# Band gaps across crystals that contain indium

For 9 crystals that contain indium, LDA calculations in ABINIT 10.8.3 yield the band gaps shown in the table. Before these runs, PBEsol relaxes each crystal structure. Unlike the other columns, the mean atomic mass follows from the formula rather than from the calculations.

```
crystal             mean atomic mass (u)  band gap (eV)
Al3InN4 (P-43m)                     31.5            2.6
Al2GaInN4 (I-4)                     36.8            2.1
Al7InN8 (P3m1)                      26.0            1.5
AlInP2 (P-4m2)                      50.9            1.5
Al2Ga2InP5 (I-4m2)                  46.3            1.2
Ga3InP4 (R3m)                       56.0            0.9
GaInAs2 (R3m)                       83.6            0.0
GaInSb2 (R3m)                      107.0            0.0
In4SbAs3 (P3m1)                    100.7            0.0
```

Crystals with a higher mean atomic mass mostly have a smaller band gap. One exception is Al2GaInN4 compared with Al7InN8. Its mean atomic mass is higher (36.8 u against 26.0 u), while its band gap is larger (2.1 eV against 1.5 eV). Crystals that contain aluminium, 5 in all, average 1.8 eV in band gap, against 0.2 eV for the remainder.